### Calculated band gap and surface energy of films that contain yttrium

Calculations with PBE in Quantum ESPRESSO gave band gap and surface energy for 13 films that contain yttrium. The results are listed below.

```
crystal          crystal structure    film  band gap (eV)  surface energy (J/m²)
YB12(001)                    Fm-3m   7.5 Å            0.0                   3.73
YScAlN3(100)                  C2/m  14.4 Å            0.9                   2.05
YScN2(010)                    C2/m   6.7 Å            1.0                   2.04
YN(110)                  rock salt   6.9 Å            1.0                   1.98
Y2ScInN4(11-20)               R-3m   6.8 Å            1.0                   1.81
YVSi2(010)                  Pmc2_1  16.1 Å            0.0                   1.37
Y2ZrCdO6(001)               P2_1/c  11.5 Å            2.1                   1.13
LaYO3(010)                  P2_1/m   3.8 Å            3.1                   0.86
YSc2In2N5(110)                I4mm   9.4 Å            0.4                   0.81
YInP2(11-20)                  R-3m   4.0 Å            1.1                   0.64
Y4CdAs4S(11-20)                R3m   6.8 Å            0.8                   0.63
YVO4(001)                   I4_1/a  11.3 Å            2.7                   0.61
YS(001)                  rock salt   8.3 Å            0.0                   0.52
```

Split the table by whether the crystals contain oxygen. The 3 that do have a mean band gap of 2.6 eV. The others have a mean of 0.6 eV. Here the surface energy says little about the band gap. No clear trend is seen.